# Band gap and energy above the bulk of sheets that contain selenium

The band gap and energy above the bulk of 14 sheets that contain selenium were calculated with PBEsol+D3 in SIESTA and are gathered in the table that follows.

```
crystal,form,band gap (eV),energy above the bulk (J/m²)
Al2SeS,2 layers,1.610,0.32
In2TeSe,single layer,1.246,0.38
Ga4SeS3,single layer,2.540,0.38
In4Se3S,single layer,1.853,0.39
InSe,3 layers,0.848,0.40
Ga2TeSe,2 layers,0.958,0.40
In3Se2S,single layer,1.869,0.40
SnSe2,single layer,0.778,0.41
Bi2Sb2Te3Se3,single layer,0.886,0.51
Sn4Te3SeS4,2 layers,0.000,0.52
ZnBi2Se4,single layer,0.898,0.54
BiSbSe3,2 layers,0.357,0.56
ZnSnSe2,3 layers,0.000,0.65
Sb2Se3,single layer,0.820,0.70
```

Averaged over the 3 crystals that contain tin, the band gap is 0.259 eV, against 1.262 eV for the rest. The band gap and the energy above the bulk largely move against each other, and a lower energy above the bulk is found mostly among the crystals whose band gap is larger. Not every pair follows it, however. For Sb2Se3 the band gap is 0.820 eV and for Sn4Te3SeS4 it is 0.000 eV, so Sb2Se3 has the larger band gap, but its energy above the bulk of 0.70 J/m² is higher than the 0.52 J/m² found for Sn4Te3SeS4.